Below are 11 crystals of space group P4/m that contain carbon. Their lattice parameter c and formation energy were calculated with PBEsol. The program was VASP.

| crystal | c (Å) | formation energy (eV/atom) |
|---|---|---|
| LaNdB4C4 | 3.82 | −0.48 |
| LaYB4C4 | 3.71 | −0.47 |
| LaLuB4C4 | 3.65 | −0.43 |
| LaScB4C4 | 3.60 | −0.39 |
| CaZrB4C4 | 3.34 | −0.37 |
| CaHfB4C4 | 3.31 | −0.33 |
| SrScB4C4 | 3.58 | −0.31 |
| SrHfB4C4 | 3.45 | −0.25 |
| CaTiB4C4 | 3.25 | −0.24 |
| CaTaB4C4 | 3.20 | −0.12 |
| CaMnB4C4 | 3.44 | 0.05 |

No crystal in the table has a formation energy above that of CaMnB4C4, which is 0.05 eV/atom. No crystal has one below that of LaNdB4C4, which is −0.48 eV/atom. Compare the formation energy with the lattice parameter c. Where the formation energy is higher, the lattice parameter c tends to be smaller. The tendency does not hold for SrScB4C4 and CaZrB4C4. The formation energy of SrScB4C4 is −0.31 eV/atom, that of CaZrB4C4 is −0.37 eV/atom. The lattice parameter c of SrScB4C4 is 3.58 Å, that of CaZrB4C4 is 3.34 Å, so it is larger for SrScB4C4. Averaged over the 4 crystals that contain lanthanum, the formation energy is −0.44 eV/atom. Averaged over the others, it is −0.22 eV/atom.